The density, volume per atom and formation energy of 11 crystals of two elements were calculated with SevenNet-l3i5 by means of SevenNet. The values are reported in the table below.

| crystal | structure | density (g/cm³) | volume per atom (Å³) | formation energy (eV/atom) |
|---|---|---|---|---|
| TiH | P4_2/mmc | 4.1 | 9.96 | -0.37 |
| MgF2 | Pa-3 | 3.3 | 10.48 | -3.51 |
| Si5C7 | Cm | 2.9 | 10.89 | 0.40 |
| TiCu7 | Fm-3m | 8.2 | 12.49 | 0.08 |
| NiSi | NiAs type | 5.7 | 12.63 | -0.41 |
| CuPt | WC type | 15.3 | 14.03 | -0.14 |
| Gd2O3 | P-3m1 | 8.3 | 14.50 | -3.44 |
| CrSb | NiAs type | 7.0 | 20.49 | 0.05 |
| Li2Mg | Cmcm | 1.0 | 20.50 | -0.04 |
| NaAg | Fd-3m | 4.9 | 22.00 | -0.05 |
| Si5Ge11 | Pm | 4.3 | 22.66 | 0.02 |

When the entries are compared, no systematic connection is found between the volume per atom and the formation energy. The highest formation energy in the table is found for Si5C7 (0.40 eV/atom), and the lowest formation energy for MgF2 (-3.51 eV/atom).